## Point defects in crystals that contain tin: calculated change in volume per atom, substitution energy and distance to the site's neighbours

The change in volume per atom, substitution energy and distance to the site's neighbours of 8 point defects in crystals that contain tin have been calculated with PBE, using GPAW. The results are collected in the following table.

| crystal | crystal structure | defect | change in volume (%) | substitution energy (eV) | mean distance to neighbours (Å) |
|---|---|---|---|---|---|
| Si4SnC5 | R3m | P-doped, cell of 30 atoms | 3.8 | 1.63 | 2.2243 |
| LiScSn | half-Heusler | Cd-doped, cell of 24 atoms | 2.3 | 0.33 | 2.8709 |
| SiGe3Sn2 | P3m1 | Sb-doped, cell of 24 atoms | 1.0 | 0.41 | 2.6993 |
| Ge2Sn | P-3m1 | Sb-doped, cell of 24 atoms | 0.8 | 0.11 | 2.7939 |
| Ge3Sn | P3m1 | Al-doped, cell of 36 atoms | 0.1 | 0.32 | 2.5971 |
| GeSn | zinc blende | Ga-doped, cell of 32 atoms | -1.4 | -0.02 | 2.5267 |
| BeSnAs2 | R3m | Al-doped, cell of 28 atoms | -1.7 | -0.49 | 2.4735 |
| SiGe2Sn3 | P3m1 | Al-doped, cell of 24 atoms | -1.8 | 0.12 | 2.5732 |

A tendency is seen for the substitution energy to rise with the change in volume per atom: a larger change in volume per atom mostly goes with a higher substitution energy. This tendency is not followed by Ga-doped GeSn and Al-doped SiGe2Sn3. Although Ga-doped GeSn has the larger change in volume per atom (-1.4 %, compared with -1.8 % for Al-doped SiGe2Sn3), its substitution energy of -0.02 eV is lower than the 0.12 eV of Al-doped SiGe2Sn3. The 5 crystals that contain germanium have a mean change in volume per atom of -0.3 %. For the others, the mean is 1.5 %. Of all entries, P-doped Si4SnC5 has the largest change in volume per atom, at 3.8 %, while Al-doped SiGe2Sn3 has the smallest, at -1.8 %. All defects are neutral. Their energies are given for atoms exchanged with the pure elements.